Calculated maximum atomic spin moment and gap between filled and empty levels for point defects in crystals that contain aluminium

The table below lists the maximum atomic spin moment and gap between filled and empty levels of 9 point defects in crystals that contain aluminium, which I calculated with r2SCAN+D4 in the unnamed plane-wave code. The structures were relaxed beforehand with r2SCAN, not with the method used here.

```
crystal     crystal structure                                      defect  max. spin moment of an atom (μB)  gap between filled and empty levels (eV)
AlN                  wurtzite                 N vacancy, cell of 47 atoms                               0.0                                     0.662
Al2InN3                    Cm     far pair of C dopants, cell of 36 atoms                               0.4                                     0.365
Al2GaInO6                  R3  Al vacancy (site 2 of 2), cell of 39 atoms                               0.5                                     0.225
ZnAl2Se4                  I-4                Zn vacancy, cell of 34 atoms                               0.2                                     0.000
Al2Ga4InP7                R3m   P vacancy (site 1 of 7), cell of 41 atoms                               0.1                                     0.000
InAlN2                  I-42d                In vacancy, cell of 31 atoms                               0.2                                     0.000
AlGa3O6                    R3  Ga vacancy (site 3 of 3), cell of 39 atoms                               0.6                                     0.303
Zn3Al2Se6                  R3                                    16.7% In                               0.2                                     0.000
Al2Ga3InN6                 Cm  Ga vacancy (site 3 of 3), cell of 35 atoms                               0.5                                     0.072
```

I see no clear relation between gap between filled and empty levels and maximum atomic spin moment in this table.